**Calculated volume per atom and density of elemental crystals**

For 13 elemental crystals, the volume per atom and density were calculated with RPBE, using VASP. The values are given in the table below.

| crystal | volume per atom (Å³) | density (g/cm³) |
|---|---|---|
| P (Pm-3m) | 14.7 | 3.49 |
| B (diamond) | 8.5 | 2.12 |
| La (fcc) | 39.3 | 5.88 |
| Sb (fcc) | 28.0 | 7.23 |
| Ge (Cmmm) | 19.9 | 6.05 |
| Nb (hcp) | 18.9 | 8.14 |
| Sc (P6_3/mmc) | 25.7 | 2.90 |
| Ag (hcp) | 18.6 | 9.62 |
| Pt (bcc) | 16.1 | 20.16 |
| Na (bcc) | 39.3 | 0.97 |
| Be (P6_3/mmc) | 8.1 | 1.85 |
| Ni (hcp) | 11.2 | 8.68 |
| Rh (P6_3/mmc) | 14.4 | 11.90 |

The density ranges from 0.97 g/cm³ for Na to 20.16 g/cm³ for Pt. In this set of crystals, the volume per atom shows no clear dependence on the density. The density is obtained as the mean atomic mass divided by the volume per atom. With the mass in u and the volume in Å³, the quotient is multiplied by 1.6605 to give g/cm³.